# Crystals of space group I-4m2: density of states near the Fermi level, volume per atom and density

This screening covers 12 crystals of space group I-4m2. For each crystal, the density of states near the Fermi level, volume per atom and density were computed at the PBEsol level using VASP 6.6.1.

| crystal | DOS within 0.2 eV of the Fermi level (states/eV per atom) | volume per atom (Å³) | density (g/cm³) |
|---|---|---|---|
| SmFeNiSn2 | 2.592 | 20.26 | 8.24 |
| MgTi2Ga | 1.225 | 16.64 | 4.73 |
| MgCu4O5 | 0.961 | 11.21 | 5.31 |
| CaCoNiP2 | 0.724 | 13.69 | 5.33 |
| TiMoC | 0.590 | 12.65 | 6.82 |
| NbVO4 | 0.571 | 11.96 | 4.81 |
| TiWC | 0.558 | 12.65 | 10.67 |
| GeP2Te4 | 0.440 | 25.41 | 6.02 |
| WMoB2 | 0.329 | 10.23 | 12.23 |
| SiC | 0.216 | 10.56 | 3.15 |
| Ge5C | 0.112 | 18.78 | 5.53 |
| Si4C | 0.108 | 15.63 | 2.64 |

The volume per atom of GeP2Te4 is the largest in this set, at 25.41 Å³. At the other end, WMoB2 has a volume per atom of 10.23 Å³. Knowing the density of states near the Fermi level of a crystal in this table does not help predict its volume per atom.